Band gaps of crystals that contain strontium

FLEUR calculations at the LDA level gave the band gaps of 8 crystals that contain strontium shown in the table. All structures used here had previously been relaxed with PBEsol. The column of mean atomic mass is derived from the formula of each crystal rather than calculated. Calculations with LDA usually underestimate band gaps compared with measured values.

```json
[
  {"crystal": "BaSrAl8 (P4/mmm)", "band gap (eV)": 0.000, "mean atomic mass (u)": 44.08},
  {"crystal": "Sr2TiMnO6 (Fm-3m)", "band gap (eV)": 0.512, "mean atomic mass (u)": 37.40},
  {"crystal": "Sr2ZrPbO6 (P4/mmm)", "band gap (eV)": 0.750, "mean atomic mass (u)": 56.97},
  {"crystal": "Sr2ZnN2 (I4/mmm)", "band gap (eV)": 0.764, "mean atomic mass (u)": 53.73},
  {"crystal": "BaSrLi2P2 (Imm2)", "band gap (eV)": 1.018, "mean atomic mass (u)": 50.13},
  {"crystal": "SrSe (rock salt)", "band gap (eV)": 1.982, "mean atomic mass (u)": 83.30},
  {"crystal": "Sr2TiSnO6 (Fm-3m)", "band gap (eV)": 3.136, "mean atomic mass (u)": 43.78},
  {"crystal": "SrZrO3 (I4/mcm)", "band gap (eV)": 3.656, "mean atomic mass (u)": 45.37}
]
```

Comparing the mean atomic mass with the band gap for these crystals gives no clear relation.